Properties of crystals that contain lithium: mean nearest-neighbour distance, density and band gap

The table below gives the mean nearest-neighbour distance, density and band gap of 17 crystals that contain lithium, all calculated with r2SCAN+D4 in VASP.

```
crystal,structure,mean nearest-neighbour distance (Å),density (g/cm³),band gap (eV)
LiAg3,Cu3Au type,2.846,8.4,0.000
Li2AgSb,F-43m,2.846,5.7,0.790
Li4H4SeSO10,P1,1.455,2.4,5.162
LiAg,CsCl type,2.709,6.2,0.000
LiAg,R-3m,2.776,6.0,0.000
Li6BrClO2,P4/mmm,2.092,2.7,5.302
LiInSe2,R-3m,2.766,5.4,1.268
Li2CuSb,F-43m,2.715,5.4,0.824
LiMg2Ag,Heusler,2.861,3.8,0.000
Li2H2SO5,P2_1,1.410,2.1,6.621
Li3Au,Fm-3m,2.689,6.0,0.000
LiAsO3,R-3,1.853,4.6,4.633
LiAl2AgO4,P-6m2,1.873,4.7,2.499
LiGd,CsCl type,3.250,5.2,0.000
LiHF2,R-3m,1.351,2.3,9.181
LiAg,P4/mmm,2.707,6.2,0.000
LiBO2,I-42d,1.596,2.9,8.088
```

As a rule, though not without exceptions, the crystals whose density is higher have the smaller band gap. One exception is LiInSe2: its density of 5.4 g/cm³ is higher than the 3.8 g/cm³ of LiMg2Ag, but its band gap, 1.268 eV, is larger than that of LiMg2Ag, 0.000 eV. A further exception is found in Li2AgSb and LiGd. Although the density of Li2AgSb is higher, at 5.7 g/cm³ compared with 5.2 g/cm³, its band gap (0.790 eV) is larger than that of LiGd (0.000 eV). A mean band gap of 6.988 eV is found for the 3 crystals that contain hydrogen, and one of 1.672 eV for the remainder. Calculations of this kind do not show whether all of these crystals can be made, and some exist only on paper.